The table below lists the ionisation energy, electron affinity and minimum direct gap of 10 films that contain indium, calculated with PBE in GPAW. The structures used here come from an earlier relaxation with PBEsol, not with the method of the present calculations.

```
crystal            crystal structure    film  ionisation energy (eV)  electron affinity (eV)  minimum direct gap (eV)
In3Sb2P(010)                    Imm2  20.1 Å                     4.5                   4.313                     0.22
InAuTe2(11-20)                   R3m   6.8 Å                     4.5                   4.207                     0.36
AlIn2Sb2As(11-20)               P3m1   6.6 Å                     4.7                   4.457                     0.43
AlIn5As6(010)                     Cm  19.2 Å                     4.8                   4.166                     0.63
Ga2InBiSb2(11-20)               P3m1   8.9 Å                     4.2                   3.688                     0.72
In3SbP2(100)                   I-4m2   8.6 Å                     4.6                   3.811                     0.78
GaInSb2(11-20)                  P3m1   6.7 Å                     4.7                   4.208                     0.95
InTlSe2(101)                  I4/mcm  10.4 Å                     4.8                   3.534                     1.32
In2Ge2O7(110)                   C2/m  10.5 Å                     7.3                   5.613                     1.81
AlGaInP3(010)                     Cm   3.9 Å                     5.7                   3.689                     2.10
```

The largest minimum direct gap in the table belongs to AlGaInP3(010) and the smallest minimum direct gap to In3Sb2P(010). If you compare the ionisation energy and the minimum direct gap column, you will see that a higher ionisation energy mostly goes with a larger minimum direct gap.

One exception is AlIn2Sb2As(11-20), whose ionisation energy of 4.7 eV is higher than the 4.2 eV of Ga2InBiSb2(11-20), whilst its minimum direct gap, 0.43 eV, is smaller than 0.72 eV. Averaged over the 5 crystals that contain antimony, the minimum direct gap comes to 0.62 eV. The other crystals average 1.24 eV.